Calculations with vdW-DF-C09 in SIESTA 5.4.2 supplied the maximum atomic spin moment and gap between filled and empty levels of the 8 point defects in crystals that contain silicon shown in the table. The geometries used here come from an earlier relaxation with PBEsol.

```json
[
  {"crystal": "Mg2TiSiO6", "crystal structure": "R3", "defect": "In-doped, cell of 40 atoms", "max. spin moment of an atom (μB)": 0.12, "gap between filled and empty levels (eV)": 0.0},
  {"crystal": "Co4SiGe3", "crystal structure": "R3", "defect": "25% Fe, −1% biaxial strain in the (0001) plane", "max. spin moment of an atom (μB)": 0.59, "gap between filled and empty levels (eV)": 0.0},
  {"crystal": "Y2Si2O7", "crystal structure": "C2/m", "defect": "Sb-doped, cell of 33 atoms", "max. spin moment of an atom (μB)": 0.33, "gap between filled and empty levels (eV)": 0.5},
  {"crystal": "Mg2SiO4", "crystal structure": "spinel", "defect": "25% Ga", "max. spin moment of an atom (μB)": 0.15, "gap between filled and empty levels (eV)": 0.0},
  {"crystal": "SiC", "crystal structure": "wurtzite", "defect": "H interstitial, cell of 49 atoms", "max. spin moment of an atom (μB)": 0.41, "gap between filled and empty levels (eV)": 0.2},
  {"crystal": "SiO2", "crystal structure": "P4_12_12", "defect": "12.5% B", "max. spin moment of an atom (μB)": 0.21, "gap between filled and empty levels (eV)": 0.1},
  {"crystal": "Mg4SiGeO8", "crystal structure": "I-4", "defect": "Mg vacancy, cell of 27 atoms", "max. spin moment of an atom (μB)": 0.34, "gap between filled and empty levels (eV)": 0.0},
  {"crystal": "TiSiN2O", "crystal structure": "Cc", "defect": "N vacancy (next to 2 Si and 1 Ti), cell of 29 atoms", "max. spin moment of an atom (μB)": 0.43, "gap between filled and empty levels (eV)": 0.1}
]
```

The maximum atomic spin moment ranges from 0.12 μB for In-doped Mg2TiSiO6 to 0.59 μB for Co4SiGe3 with 25% Fe. Across the table, the gap between filled and empty levels and the maximum atomic spin moment vary without a recognizable connection. Averaged over the 3 crystals that contain magnesium, the maximum atomic spin moment is 0.20 μB, compared with 0.39 μB for the remaining entries.